**Crystals that contain titanium: maximum zone-centre phonon frequency without LO shift and Young's modulus**

The maximum zone-centre phonon frequency without LO shift and Young's modulus in this table were calculated for 8 crystals that contain titanium with PET-MAD-S 1.6. The calculations were run in UPET 0.3.1. The mean atomic mass follows from the formula, so it is not a calculated result.

| crystal | structure | mean atomic mass (u) | max. phonon at Γ, no LO shift (cm⁻¹) | Young's modulus (GPa) |
|---|---|---|---|---|
| ZrTi3Si4Ge4 | C2 | 53.1 | 367.9 | 200.87 |
| TiCu4Ag | F-43m | 68.3 | 361.4 | 166.69 |
| Ti3Ru | Cmcm | 61.2 | 294.3 | 158.10 |
| HfTi2CN2 | I4mm | 52.4 | 659.1 | 404.79 |
| HfTi3Si8 | C222 | 45.6 | 405.9 | 247.97 |
| Hf4TiC2N3 | R3m | 82.8 | 660.7 | 386.22 |
| Ti2NbN3 | P-3m1 | 38.4 | 564.6 | 343.78 |
| Hf2Ti3C5 | R-3m | 56.1 | 713.1 | 423.44 |

Hf2Ti3C5 shows the highest Young's modulus in the table (423.44 GPa), while the lowest belongs to Ti3Ru (158.10 GPa). Taken as a whole, the table shows a tendency for the maximum zone-centre phonon frequency without LO shift to be higher in crystals whose Young's modulus is higher. HfTi2CN2 goes against this trend. Its Young's modulus is higher than that of Hf4TiC2N3, 404.79 GPa against 386.22 GPa. Yet its maximum zone-centre phonon frequency without LO shift is lower, 659.1 cm⁻¹ against 660.7 cm⁻¹. The 3 crystals that contain carbon have a mean Young's modulus of 404.82 GPa, and the others one of 223.48 GPa.